Crystals that contain bismuth: volumes per atom

The table lists the volumes per atom of 10 crystals that contain bismuth, calculated with PBE in VASP. The mean atomic mass is not a result of the calculations. It follows from the formula.

```
crystal             volume per atom (Å³)  mean atomic mass (u)
SiBi2Te5 (I4mm)                     34.8                 135.5
BiP (zinc blende)                   34.4                 120.0
Sr4Bi (Im-3m)                       50.5                 111.9
Si2Bi2Se (Cmc2_1)                   31.6                 110.6
PdBiN (P-6m2)                       18.1                 109.8
NdBi2S3 (Cmmm)                      26.6                 109.7
Sr3BBi (Pm-3m)                      33.7                  96.5
Zn6Bi (Pm-3m)                       30.4                  85.9
CaCr3Bi (Pm-3m)                     30.2                  81.0
Bi2BrClO4 (P4/mmm)                  17.9                  74.7
```

The volume per atom ranges from 17.9 Å³ for Bi2BrClO4 to 50.5 Å³ for Sr4Bi. Where the volume per atom is larger, the mean atomic mass is usually higher too. The trend does not hold for Zn6Bi compared with PdBiN. With a volume per atom of 30.4 Å³ against 18.1 Å³, Zn6Bi still has the lower mean atomic mass, 85.9 u against 109.8 u. PdBiN and Bi2BrClO4 have nearly the same volume per atom (18.1 Å³ and 17.9 Å³) but clearly different mean atomic masses (109.8 u and 74.7 u). Slightly too large volumes, and hence slightly too low densities, are usual for PBE.